### Table of surface energy relative to the bulk and H2 and minimum direct gap for films with (110) faces

This table gives surface energy relative to the bulk and H2 and minimum direct gap for 6 films with (110) faces. Calculations done in CP2K at the LDA level.

| crystal | crystal structure | film | surface energy against bulk and H2 (J/m²) | minimum direct gap (eV) |
|---|---|---|---|---|
| Si(110) | diamond | 13.6 Å, H-capped | -0.009 | 0.848 |
| SiGe(110) | zinc blende | 15.7 Å, H-capped | 0.062 | 0.823 |
| Ge(110) | Ia-3 | 7.3 Å, H-capped | 0.096 | 0.725 |
| SiGe2Sn(110) | I-42d | 6.3 Å, H-capped | 0.162 | 1.479 |
| GeSn(110) | zinc blende | 6.5 Å, H-capped | 0.260 | 1.450 |
| Sn(110) | diamond | 4.7 Å, H-capped | 0.321 | 1.831 |

- Where the surface energy relative to the bulk and H2 is higher, the minimum direct gap is mostly larger as well.
- Ge(110) is an exception with respect to Si(110). Its surface energy relative to the bulk and H2 is higher (0.096 J/m² against -0.009 J/m²), but its minimum direct gap is smaller (0.725 eV against 0.848 eV).
- Split the table. The 3 crystals that contain tin have a mean minimum direct gap of 1.587 eV. The remaining ones have 0.799 eV.
- The minimum direct gap of Sn(110) is the largest here, 1.831 eV. That of Ge(110) is the smallest, 0.725 eV.